## Zirconium-doped crystals compared by substitution energy and change in volume per atom

This table covers 15 zirconium-doped crystals. Its columns give the substitution energy and change in volume per atom, computed with HSE06 using the unnamed plane-wave code.

| crystal | crystal structure | defect | substitution energy (eV) | change in volume (%) |
|---|---|---|---|---|
| YB4 | P4/mbm | Zr-doped, cell of 40 atoms | 1.0 | -1.135 |
| YSi2 | I4_1/amd | Zr-doped, cell of 30 atoms | 0.9 | -1.117 |
| Ti2N | I4_1/amd | Zr-doped, cell of 30 atoms | 0.5 | 1.598 |
| Ti3AlC | Pm-3m | Zr-doped, cell of 40 atoms | 0.5 | 1.241 |
| Ti2InN | P6_3/mmc | Zr-doped, cell of 32 atoms | 0.2 | 1.687 |
| Ti2Pd | I4/mmm | Zr-doped, cell of 27 atoms | 0.2 | 1.506 |
| TiAg | P4/nmm | Zr-doped, cell of 32 atoms | 0.1 | 1.289 |
| CaAl2Ni3 | P6/mmm | Zr-doped, cell of 36 atoms | 0.1 | -1.581 |
| TiS | NiAs type | Zr-doped, cell of 36 atoms | -0.1 | 1.318 |
| HfB2 | P6/mmm | Zr-doped, cell of 24 atoms | -0.1 | 0.366 |
| Hf2Ge | I4/mcm | Zr-doped, cell of 24 atoms | -0.2 | 0.188 |
| HfN | rock salt | Zr-doped, cell of 54 atoms | -0.2 | 0.107 |
| MoN | P6_3mc | Zr-doped, cell of 32 atoms | -1.8 | 1.342 |
| Pd | fcc | Zr-doped, cell of 27 atoms | -5.2 | 1.181 |
| RuO2 | P4_2/mnm | Zr-doped, cell of 24 atoms | -6.1 | 3.425 |

In the table, Zr-doped YB4 has the highest substitution energy. That value is 1.0 eV. At the other end sits Zr-doped RuO2, with -6.1 eV. Now compare the change in volume per atom with the substitution energy. In this table there is no clear relation between them.